We ran MACE-MPA-0 calculations in MACE on 9 crystals of four elements and collected their maximum zone-centre phonon frequency without LO shift and elastic constant C44 in the table below.

| crystal | max. phonon at Γ, no LO shift (cm⁻¹) | C44 (GPa) |
|---|---|---|
| Ca2SiGeO6 (Fm-3m) | 861.7 | 177.6 |
| Al2GaInO6 (P-6m2) | 828.6 | 79.2 |
| Ba3Zr2HfO9 (P-3m1) | 743.9 | 95.9 |
| Al5GaAs3N3 (P3m1) | 725.6 | 39.6 |
| RbHf2InO6 (P4/mmm) | 624.4 | 45.4 |
| Ni2PtTeO6 (R3) | 583.9 | 58.2 |
| TiTaPb2O6 (P4/mmm) | 541.0 | 65.1 |
| Ga2In2Sb3P (R3m) | 296.1 | 18.4 |
| AuPd3SnBi (P3m1) | 130.6 | 8.9 |

There is a rough trend in the table: a higher elastic constant C44 mostly comes with a higher maximum zone-centre phonon frequency without LO shift. An exception to watch for is TiTaPb2O6. Its elastic constant C44 of 65.1 GPa is above the 39.6 GPa of Al5GaAs3N3, and still its maximum zone-centre phonon frequency without LO shift (541.0 cm⁻¹) is lower than that of Al5GaAs3N3 (725.6 cm⁻¹). The mean maximum zone-centre phonon frequency without LO shift is 697.2 cm⁻¹ among the 6 crystals that contain oxygen and 384.1 cm⁻¹ among the rest. No crystal in the table has a maximum zone-centre phonon frequency without LO shift above that of Ca2SiGeO6 (861.7 cm⁻¹) or below that of AuPd3SnBi (130.6 cm⁻¹). Whether all of these crystals can be made is not something these calculations reveal. Some of them exist only on paper.